**Calculated density and mean nearest-neighbour distance for crystals that contain tin**

The table lists the density and mean nearest-neighbour distance of 13 crystals that contain tin, calculated with PW91 in SIESTA 5.4.2. Unlike the calculated properties, the mean atomic mass requires nothing beyond the formula.

| crystal | density (g/cm³) | mean atomic mass (u) | mean nearest-neighbour distance (Å) |
|---|---|---|---|
| SnO2 (P1) | 3.14 | 50.24 | 1.9924 |
| Si3Sn (P3m1) | 3.46 | 50.74 | 2.4523 |
| Cs2Sn2Br3Cl3 (P-4m2) | 3.62 | 84.93 | 3.1130 |
| SiSn (wurtzite) | 4.30 | 73.40 | 2.6366 |
| SiSn (Imm2) | 4.31 | 73.40 | 2.5856 |
| SiSn (Cm) | 4.32 | 73.40 | 2.5491 |
| Cu2ZnSnS4 (I-4) | 4.44 | 54.93 | 2.3451 |
| Cu2SnS3 (Cc) | 4.55 | 57.00 | 2.3414 |
| Mg2Zn2SnO5 (R3m) | 4.62 | 37.81 | 2.0380 |
| SiSn2C5 (R3m) | 5.26 | 40.70 | 1.7966 |
| Sr3ZrHfSnO9 (Amm2) | 6.15 | 53.02 | 2.2349 |
| Ba3Hf2SnO9 (P-3m1) | 7.71 | 68.78 | 2.2675 |
| HfSnO4 (Pnc2) | 7.97 | 60.20 | 2.0591 |

The mean nearest-neighbour distance is largest for Cs2Sn2Br3Cl3 (3.1130 Å) and smallest for SiSn2C5 (1.7966 Å). Crystals with a larger mean nearest-neighbour distance tend to have a higher mean atomic mass. Compare Si3Sn (mean nearest-neighbour distance 2.4523 Å, mean atomic mass 50.74 u) with HfSnO4 (mean nearest-neighbour distance 2.0591 Å, mean atomic mass 60.20 u). The mean nearest-neighbour distance is larger for Si3Sn, but the mean atomic mass is lower, contrary to the tendency.